Band gaps for a set of crystals that contain phosphorus

We calculated the band gaps for 8 crystals that contain phosphorus using SCAN in GPAW, and the results are gathered in the table. Structures were relaxed with rev-vdW-DF2 first, and the properties were then calculated on those fixed structures with a different method. Unlike the other columns, the mean atomic mass comes from the formula alone and needs no calculation.

```
crystal    structure  band gap (eV)  mean atomic mass (u)
GaAsP2Te6       P2_1          0.263                    97
MnPTe3          C2/m          0.000                    94
GaAsP2Se6       P2_1          0.749                    68
Ga8P3N5         P3m1          0.000                    45
GaAsP2S6        P2_1          1.024                    40
RuBPN          P-6m2          0.000                    39
FeBPN          P-6m2          0.000                    28
Al2B2PN3        Pmm2          1.879                    19
```

Knowing the band gap of a crystal here tells you little about its mean atomic mass, because the two do not track each other in any clear way.